## Comparing volume per atom, formation energy and density among crystals that contain tin

The table below lists the volume per atom, formation energy and density of 10 crystals that contain tin. All values were calculated with LDA in CP2K. LDA usually gives volumes slightly smaller than measured ones, and so densities that are slightly too high.

| crystal | structure | volume per atom (Å³) | formation energy (eV/atom) | density (g/cm³) |
|---|---|---|---|---|
| CdSnI4 | C2/m | 36.29 | −0.8774 | 5.6 |
| SnPbTeSe | Pmm2 | 29.47 | −0.3392 | 7.5 |
| ZnSn | Pbca | 22.02 | 0.1802 | 6.9 |
| Cd2SnSeS2 | Imm2 | 21.43 | −0.5065 | 6.3 |
| Si7Sn | Cm | 20.99 | 0.0841 | 3.1 |
| Zr5GaSn3 | P6_3/mcm | 20.30 | −0.7471 | 8.0 |
| NiSnSb | half-Heusler | 20.05 | −0.0101 | 8.3 |
| Cu2Sn3 | P6_3/mmc | 19.77 | 0.0483 | 8.1 |
| Sn2C | Imma | 19.75 | 0.6925 | 7.0 |
| Ca3Ga3Ge2SnH3 | R3 | 17.18 | −0.5246 | 4.8 |

- Of the crystals in the table, NiSnSb has the highest density, 8.3 g/cm³, and Si7Sn has the lowest, 3.1 g/cm³.
- In this table, density and volume per atom show no clear relation to each other.
- In units of g/cm³, the density is 1.6605 times the mean atomic mass in u divided by the volume per atom in Å³. In words, it is simply mass per atom over volume per atom.